Crystals that contain niobium: density of states near the Fermi level and Fermi velocity

We calculated the density of states near the Fermi level and Fermi velocity of 13 crystals that contain niobium with r2SCAN, using VASP 6.6.1, and collected the results in the table below. All structures had been relaxed with PBEsol before these calculations. No calculation was needed for the mean atomic mass. It is fixed by each formula.

| crystal | structure | mean atomic mass (u) | DOS within 0.2 eV of the Fermi level (states/eV per atom) | mean Fermi velocity (×10⁵ m/s) |
|---|---|---|---|---|
| NbW | R-3m | 138 | 1.042 | 5.24 |
| Nb2Mo | Fmmm | 94 | 0.818 | 6.39 |
| LaNbCoAu | Amm2 | 122 | 0.779 | 3.31 |
| TaNbSi2 | Heusler | 83 | 0.737 | 4.96 |
| NbRuN | P3m1 | 69 | 0.654 | 4.45 |
| TaNbMo2 | Heusler | 116 | 0.559 | 8.30 |
| NbAl | I4_1/amd | 60 | 0.503 | 4.78 |
| NbCrN2 | P4/mmm | 43 | 0.433 | 6.14 |
| NbWCN | P-6m2 | 76 | 0.433 | 5.12 |
| TiNbPC | R3m | 46 | 0.354 | 3.54 |
| HfNbCN | R3m | 74 | 0.316 | 6.94 |
| Nb2CN | R-3m | 53 | 0.288 | 7.74 |
| NbN | wurtzite | 53 | 0.255 | 3.39 |

Of all entries, NbW has the highest density of states near the Fermi level (1.042 states/eV per atom) and NbN the lowest density of states near the Fermi level (0.255 states/eV per atom). As a rule, a higher density of states near the Fermi level comes with a higher mean atomic mass here, with some exceptions. NbCrN2 and HfNbCN are an exception. NbCrN2 has a higher density of states near the Fermi level than HfNbCN (0.433 states/eV per atom and 0.316 states/eV per atom), but a lower mean atomic mass (43 u and 74 u). Likewise, TaNbSi2 has a higher density of states near the Fermi level than TaNbMo2, at 0.737 states/eV per atom against 0.559 states/eV per atom, and still a lower mean atomic mass, at 83 u against 116 u. In the table, 4 crystals contain carbon. Their mean density of states near the Fermi level is 0.348 states/eV per atom, compared with 0.642 states/eV per atom for the rest.